Computed band gap, formation energy and effective electron mass for a set of crystals of space group Pm that contain carbon

The table lists the band gap, formation energy and effective electron mass of 7 crystals of space group Pm that contain carbon, calculated with PBEsol in GPAW 26.7.0. Mean atomic masses are taken from the chemical formula rather than from the calculations.

\begin{tabular}{lrrrr}
\hline
crystal & band gap (eV) & formation energy (eV/atom) & electron mass (mₑ) & mean atomic mass (u) \\
\hline
Si5SnC6 & 0.8 & -0.014 & 0.29 & 28 \\
Si7SnC8 & 1.4 & -0.067 & 0.34 & 26 \\
Si3GeC2N8 & 1.7 & -0.289 & 0.50 & 21 \\
Si3Ge2CN8 & 1.5 & -0.444 & 0.52 & 25 \\
BaCdC2S2N2Cl2 & 2.5 & -0.607 & 0.71 & 44 \\
BaSnC2S2N2Cl2 & 2.5 & -0.649 & 0.86 & 44 \\
Na6Mn2AsPC2O14 & 1.4 & -1.779 & 0.56 & 23 \\
\hline
\end{tabular}

There is a broad tendency for the formation energy to fall as the effective electron mass rises, with some exceptions. The tendency does not hold for BaCdC2S2N2Cl2 and Na6Mn2AsPC2O14. Although BaCdC2S2N2Cl2 has a larger effective electron mass (0.71 mₑ, against 0.56 mₑ for Na6Mn2AsPC2O14), its formation energy of −0.607 eV/atom is higher than the −1.779 eV/atom of Na6Mn2AsPC2O14. The effective electron mass ranges from 0.29 mₑ for Si5SnC6 to 0.86 mₑ for BaSnC2S2N2Cl2. Among the 4 crystals that contain silicon, the effective electron mass averages 0.41 mₑ. Among the remaining crystals it averages 0.71 mₑ.